Crystals of space group Pm: calculated band gaps

The following values of band gaps for 6 crystals of space group Pm are calculated, not measured. The calculations used r2SCAN+D4 as implemented in VASP 6.6.1. All structures used here had previously been relaxed with r2SCAN+D3(BJ). The mean atomic mass given for each crystal follows from its formula alone.

| crystal | band gap (eV) | mean atomic mass (u) |
|---|---|---|
| Bi2Sb2Te5Se | 0.53 | 138 |
| Hg4Se3S | 1.24 | 134 |
| In3SbTe6 | 0.00 | 123 |
| In8Se7S | 0.88 | 94 |
| Ga8Se7S | 1.46 | 71 |
| Al8Se7S | 1.51 | 50 |

On the whole, the band gap tends to be smaller where the mean atomic mass is higher. The tendency does not hold for Bi2Sb2Te5Se and In3SbTe6. Although Bi2Sb2Te5Se has a higher mean atomic mass (138 u, against 123 u for In3SbTe6), its band gap of 0.53 eV is larger than the 0.00 eV of In3SbTe6.

In terms of band gap, Al8Se7S comes top with 1.51 eV and In3SbTe6 bottom with 0.00 eV. For Al8Se7S 1.51 eV, Ga8Se7S 1.46 eV, In8Se7S 0.88 eV, which differ only in one element taken from successive rows of the same group, the band gap drops each time.